Table of mean nearest-neighbour distance and density of states near the Fermi level for films with (100) faces

The table below gives the mean nearest-neighbour distance and density of states near the Fermi level of 8 films with (100) faces, calculated with PBE in Quantum ESPRESSO 7.5.

| crystal | crystal structure | film | mean nearest-neighbour distance (Å) | DOS within 0.2 eV of the Fermi level (states/eV per atom) |
|---|---|---|---|---|
| ScNi2Si2(100) | I4/mmm | 3.8 Å | 2.3061 | 0.7 |
| CaN2(100) | – | 9 Å, Ca at the surface | 1.6249 | 0.6 |
| RuWO4(100) | Cmmm | 10.2 Å | 1.9292 | 0.7 |
| ZrTiSi2(100) | Pmn2_1 | 9.3 Å | 2.5130 | 0.5 |
| ZrTe(100) | Pnma | 14.8 Å | 2.9145 | 0.8 |
| PdIr2(100) | I4/mmm | 5.5 Å | 2.6340 | 1.9 |
| GaNi2Bi(100) | Pmn2_1 | 8.1 Å | 2.4886 | 0.7 |
| TiMo5(100) | P2/m | 5.5 Å | 2.5311 | 1.2 |

The density of states near the Fermi level and the mean nearest-neighbour distance tend to rise together: crystals with a higher density of states near the Fermi level mostly show a larger mean nearest-neighbour distance. This does not hold for RuWO4(100) and ZrTiSi2(100). The density of states near the Fermi level of RuWO4(100) is higher, at 0.7 states/eV per atom against 0.5 states/eV per atom, but its mean nearest-neighbour distance is smaller, at 1.9292 Å against 2.5130 Å. The largest mean nearest-neighbour distance belongs to ZrTe(100) (2.9145 Å), and the smallest mean nearest-neighbour distance to CaN2(100) (1.6249 Å).